# Calculated work function, maximum atomic spin moment and density of states near the Fermi level, films with (100) faces

The work function, maximum atomic spin moment and density of states near the Fermi level given here for 12 films with (100) faces came from LDA calculations run in SIESTA. All crystal structures came from an earlier relaxation with PBEsol.

\begin{tabular}{lrrrrr}
\hline
crystal & crystal structure & film & work function (eV) & max. spin moment of an atom (μB) & DOS within 0.2 eV of the Fermi level (states/eV per atom) \\
\hline
Ni5Pd2(100) & C2/m & 4.0 Å & 4.971 & 0.836 & 2.163 \\
NiPd(100) & C2/m & 17.1 Å & 5.336 & 0.847 & 1.658 \\
NbVO4(100) & P-42\_1m & 7.0 Å & 5.456 & 1.217 & 0.526 \\
VO2(100) & P4\_2/mnm & 9.1 Å & 5.847 & 1.288 & 0.472 \\
Co3Pd(100) & Imm2 & 3.9 Å & 4.561 & 1.934 & 1.283 \\
CoPd(100) & Pmmn & 9.2 Å & 4.536 & 2.042 & 1.104 \\
MnAlGe(100) & P4/nmm & 5.8 Å & 4.618 & 2.264 & 0.797 \\
Ba2CoAg2Se2O2(100) & I4/mmm & 4.0 Å & 2.711 & 2.281 & 0.539 \\
Fe2Ni3(100) & C2/m & 7.1 Å & 4.271 & 3.019 & 1.079 \\
Fe3Ni2Pt(100) & Cmmm & 5.4 Å & 4.858 & 3.079 & 1.026 \\
MnCoGe2(100) & C2/m & 5.5 Å & 4.176 & 3.388 & 0.736 \\
Mn2Sb(100) & P4/nmm & 7.7 Å & 4.294 & 3.571 & 0.945 \\
\hline
\end{tabular}

The work function ranged from 2.711 eV for Ba2CoAg2Se2O2(100) to 5.847 eV for VO2(100). A larger maximum atomic spin moment tended to go with a smaller work function in this table.

Not every pair followed it. VO2(100) had a larger maximum atomic spin moment than Ni5Pd2(100) (1.288 μB against 0.836 μB), but a work function of 5.847 eV, which was larger than the 4.971 eV of Ni5Pd2(100). Another exception was found for Fe3Ni2Pt(100), which had a larger maximum atomic spin moment than CoPd(100) (3.079 μB and 2.042 μB) but a work function that was larger (4.858 eV and 4.536 eV).